Computed mean nearest-neighbour distance and density for crystals that contain gold

We calculated the mean nearest-neighbour distance and density of 15 crystals that contain gold with PBEsol, using SIESTA, and collected the results in the table below.

| crystal | mean nearest-neighbour distance (Å) | density (g/cm³) |
|---|---|---|
| AuI (zinc blende) | 2.7810 | 8.12 |
| Li4GaAu2Pb (R3m) | 2.6677 | 8.81 |
| LiAlAuPb (F-43m) | 2.9684 | 9.03 |
| InAuO (Cmme) | 2.1319 | 9.37 |
| ScAuSn (P6_3/mmc) | 2.8571 | 9.85 |
| In6CoCu2Au3 (P2/m) | 2.6977 | 10.04 |
| LuAuGe (P6_3mc) | 2.7153 | 12.57 |
| AuRhPb4 (I422) | 2.9609 | 13.26 |
| HfAlAu2 (Heusler) | 2.8263 | 14.32 |
| CaAu5 (F-43m) | 2.8947 | 14.60 |
| Zn2AuRe (P4/mmm) | 2.7018 | 14.77 |
| LiAu3 (Cu3Au type) | 2.8229 | 15.60 |
| InAu9Sn2 (P2) | 2.8861 | 15.77 |
| HfAu2 (I4/mmm) | 2.8729 | 17.68 |
| AuPt4 (R-3m) | 2.7679 | 21.04 |

There is no obvious link between the mean nearest-neighbour distance and the density here. The range of mean nearest-neighbour distance runs from 2.1319 Å for InAuO up to 2.9684 Å for LiAlAuPb. ScAuSn and InAu9Sn2 have nearly the same mean nearest-neighbour distance (2.8571 Å and 2.8861 Å) but clearly different density (9.85 g/cm³ and 15.77 g/cm³).